This table holds calculated densities for 11 crystals of two elements. The method was PBEsol+D3(BJ)+ATM, and the program was GPAW 26.7.0. Unlike the other columns, the mean atomic mass needs no calculation. The formula gives it.

```
crystal,mean atomic mass (u),density (g/cm³)
CdO2 (CdI2 type),48,7.0
TiTe2 (CdI2 type),101,7.1
TiAu (CsCl type),122,12.5
MgO2 (R-3m),19,3.2
Au3Pd (Cu3Au type),174,17.9
AlRh (CsCl type),65,8.3
CuI (zinc blende),95,6.1
SnO (P4/nmm),67,6.9
CuAu (P4/mmm),130,15.4
PtS2 (CdI2 type),86,8.8
TiSe (NiAs type),63,6.6
```

The mean atomic mass and the density tend to rise together in this table. A crystal with a higher mean atomic mass will most often have a higher density. A few may break the pattern. Here is a case that breaks the rule. CuI has a mean atomic mass of 95 u, CdO2 one of 48 u. So the mean atomic mass is higher for CuI. Its density is 6.1 g/cm³, though, and that is lower than 7.0 g/cm³ for CdO2. The atoms of CuI are heavier than those of CdO2. Still, CuI has the lower density. This is fully explained by volume. The volume per atom is 25.8 Å³ for CuI and 11.4 Å³ for CdO2. The mean density is 15.3 g/cm³ for the 3 crystals that contain gold. It is 6.8 g/cm³ for the others in the table. In this set, Au3Pd has the highest density: 17.9 g/cm³. MgO2 lies at the other end, with 3.2 g/cm³.